For 6 films with (110) faces, the work function and density of states near the Fermi level given below were calculated with rSCAN using GPAW 26.7.0. All structures were taken after a relaxation with PBE.

```
crystal      crystal structure    film  work function (eV)  DOS within 0.2 eV of the Fermi level (states/eV per atom)
ZrNbCN(110)             P4/mmm   6.9 Å                2.97                                                       0.39
LiAg(110)            CsCl type  11.2 Å                3.67                                                       0.29
ZnCu4(110)                I4/m  12.3 Å                4.40                                                       0.30
Al2Pt(110)        antifluorite   4.2 Å                4.67                                                       0.77
VAu4(110)                 I4/m  13.8 Å                4.94                                                       0.47
WMoSi4(110)               Cmme   3.9 Å                5.02                                                       0.56
```

Crystals with a higher density of states near the Fermi level mostly have a larger work function as well. ZrNbCN(110) and LiAg(110) go against this tendency: ZrNbCN(110) has the higher density of states near the Fermi level (0.39 states/eV per atom against 0.29 states/eV per atom), yet its work function, 2.97 eV, is smaller than that of LiAg(110), 3.67 eV. The density of states near the Fermi level ranges from 0.29 states/eV per atom for LiAg(110) to 0.77 states/eV per atom for Al2Pt(110).